Formation energy and Poisson's ratio of crystals of three elements

The following table brings together 9 crystals of three elements, with formation energy and Poisson's ratio for each, as calculated with PBEsol in the program VASP.

```
crystal               formation energy (eV/atom)  Poisson's ratio
NaZnP (half-Heusler)                      -0.224             0.34
PdPtTe4 (P2_1/c)                          -0.312             0.37
Al4Ru3Os (Im-3m)                          -0.566             0.28
Nb2Al3Pt (P6_3/mmc)                       -0.691             0.25
Ta4AsP3 (C2)                              -0.902             0.26
HfTeF2 (P4/mmm)                           -2.467             0.30
TiNi2Sn (Heusler)                         -0.495             0.39
LiGa2Au (Heusler)                         -0.336             0.41
YGa2N3 (Immm)                             -0.661             0.32
```

The Poisson's ratio spans a range from 0.25 for Nb2Al3Pt up to 0.41 for LiGa2Au. There is a general trend linking the two properties. Crystals whose formation energy is higher mostly have a Poisson's ratio that is higher too. NaZnP and TiNi2Sn go against the tendency: NaZnP has the higher formation energy of the two (-0.224 eV/atom against -0.495 eV/atom), while its Poisson's ratio is lower (0.34 against 0.39).